Calculated work function and maximum atomic spin moment of films that contain cobalt

The table collects PBEsol results from GPAW 26.7.0 for the work function and maximum atomic spin moment of 11 films that contain cobalt. The structures come from a prior relaxation with PBE.

| crystal | crystal structure | film | work function (eV) | max. spin moment of an atom (μB) |
|---|---|---|---|---|
| HfCoSi(110) | – | 8 Å, Co at the surface | 3.8 | 0.000 |
| Fe3Co(010) | Cmmm | 6.0 Å | 4.1 | 2.676 |
| FeCo(110) | CsCl type | 8.0 Å | 4.2 | 2.805 |
| Al3Co5Cu5Sn2(100) | – | 7 Å, Sn at the surface | 4.5 | 1.321 |
| Mn2FeCo(110) | F-43m | 4.0 Å | 4.5 | 3.662 |
| VCo2Sn(110) | Heusler | 4.3 Å | 4.6 | 0.500 |
| CoRh(11-20) | WC type | 5.3 Å | 4.6 | 2.070 |
| Co2Rh(010) | Immm | 7.2 Å | 4.7 | 1.916 |
| Fe3Co5W2(010) | – | 10 Å, W at the surface | 4.9 | 2.653 |
| CoPt(11-20) | R-3m | 8.1 Å | 5.0 | 2.049 |
| Co3Cu(111) | Cu3Au type | 8.2 Å | 5.1 | 1.792 |

Mn2FeCo(110) has the largest maximum atomic spin moment in the table (3.662 μB), and HfCoSi(110) has the smallest maximum atomic spin moment (0.000 μB). The work function and the maximum atomic spin moment show no clear relation in this table. The 4 crystals that contain iron have a mean maximum atomic spin moment of 2.949 μB, and the others one of 1.378 μB.